The band gaps of 8 crystals that contain magnesium were calculated with r2SCAN+D4 in the unnamed plane-wave code, and the results are collected in the following table. The mean atomic mass is fixed by the formula, so it is not among the calculated results.

| crystal | mean atomic mass (u) | band gap (eV) |
|---|---|---|
| MgC2 (rutile) | 16.1 | 2.92 |
| MgB4 (Pnma) | 13.5 | 0.46 |
| MgV2O6 (C2/m) | 24.7 | 2.98 |
| MgAl2O4 (spinel) | 20.3 | 6.27 |
| MgCl2 (R-3m) | 31.7 | 6.44 |
| MgSe (P6_3mc) | 51.6 | 3.40 |
| MgB2 (AlB2 type) | 15.3 | 0.00 |
| MgO (CsCl type) | 20.2 | 3.56 |

There is a general tendency for the mean atomic mass to be higher in crystals whose band gap is larger, even if not every pair follows it. One exception is MgAl2O4 compared with MgSe. Its band gap of 6.27 eV exceeds the 3.40 eV of MgSe, while its mean atomic mass of 20.3 u is lower than the 51.6 u of MgSe. The band gap ranges from 0.00 eV for MgB2 up to 6.44 eV for MgCl2.